### Computed ionisation energy and mean nearest-neighbour distance across films with (11-20) faces

Below are the ionisation energy and mean nearest-neighbour distance for 8 films with (11-20) faces, calculated with HSE06 as implemented in the unnamed plane-wave code.

| crystal | crystal structure | film | ionisation energy (eV) | mean nearest-neighbour distance (Å) |
|---|---|---|---|---|
| CsIBr2(11-20) | R-3m | 16.1 Å | 6.60 | 2.98 |
| Mg3N2(11-20) | R-3c | 10.8 Å | 3.29 | 2.05 |
| In2O3(11-20) | R-3c | 11.0 Å | 7.55 | 2.09 |
| La2MgMnO6(11-20) | R-3 | 8.2 Å | 6.93 | 1.97 |
| ZrZnN2(11-20) | P3m1 | 8.2 Å | 4.85 | 1.97 |
| MgTe(11-20) | NiAs type | 8.4 Å | 6.31 | 2.86 |
| ZnInAsSe(11-20) | R3m | 12.5 Å | 5.67 | 2.49 |
| BaAgP(11-20) | P6_3/mmc | 6.6 Å | 3.82 | 2.73 |

The ionisation energy does not follow the mean nearest-neighbour distance in any clear way in this set. Of all the entries, In2O3(11-20) shows the highest ionisation energy (7.55 eV) and Mg3N2(11-20) the lowest (3.29 eV).